Calculations were carried out with CP2K 2026.2 at the PBE level for 8 crystals that contain nickel. The volume per atom and density obtained are listed below. The mean atomic mass is not a result of the calculations but follows directly from the chemical formula.

```
crystal     structure  volume per atom (Å³)  mean atomic mass (u)  density (g/cm³)
Li4NiF7         F-43m                  12.1                  18.3              2.5
Al2CoNi        P4/mmm                  11.9                  42.9              6.0
CoNiSi2        Pmc2_1                  12.0                  43.4              6.0
CoNiPt2Si8        R3m                  14.7                  61.0              6.9
TiNi4As2     P4_2/mnm                  13.1                  61.8              7.8
Al4NiRhIr2       P4mm                  13.3                  81.7             10.2
NiPd5Te6        P-3m1                  22.0                 113.0              8.5
Lu2InNi2       P4/mbm                  19.1                 116.4             10.1
```

Of all entries, NiPd5Te6 has the largest volume per atom and Al2CoNi the smallest, with 22.0 Å³ and 11.9 Å³ respectively. A tendency is observed for the mean atomic mass to be higher where the volume per atom is larger. Not every pair fits. For Li4NiF7 the volume per atom is 12.1 Å³ and the mean atomic mass is 18.3 u. For Al2CoNi they are 11.9 Å³ and 42.9 u. The mean atomic mass of Li4NiF7 is lower, although its volume per atom is larger. Slightly too large volumes, and hence slightly too low densities, are usually obtained with PBE.